Listed below are 10 crystals of three elements. For each, the Poisson's ratio, band gap and shear modulus were obtained by calculation with WC in SIESTA.

| crystal | structure | Poisson's ratio | band gap (eV) | shear modulus (GPa) |
|---|---|---|---|---|
| AlInAs2 | I-42d | 0.284 | 0.8 | 32.77 |
| Cs2IBr | Heusler | 0.287 | 4.2 | 7.43 |
| TlCuS2 | P-4m2 | 0.356 | 0.0 | 20.32 |
| Hg3PbTe4 | P-43m | 0.419 | 0.3 | 8.02 |
| BaAu2O2 | I4_1/amd | 0.390 | 1.6 | 17.85 |
| MgGeN2 | R-3m | 0.176 | 2.1 | 151.15 |
| Mg8Si3Ge | Pm-3m | 0.178 | 0.2 | 48.02 |
| InAgS2 | I-42d | 0.399 | 0.3 | 14.26 |
| BaAu2Se2 | I4/mmm | 0.375 | 0.0 | 18.49 |
| CaAl2C2 | P2/m | 0.264 | 0.0 | 56.10 |

With respect to the Poisson's ratio, the extremes are Hg3PbTe4 at 0.419 and MgGeN2 at 0.176. Crystals with a higher shear modulus tend to have a lower Poisson's ratio. Of BaAu2O2 and Cs2IBr, it is BaAu2O2 that has the higher shear modulus (17.85 GPa, against 7.43 GPa for Cs2IBr). Its Poisson's ratio, however, is higher: 0.390 against 0.287.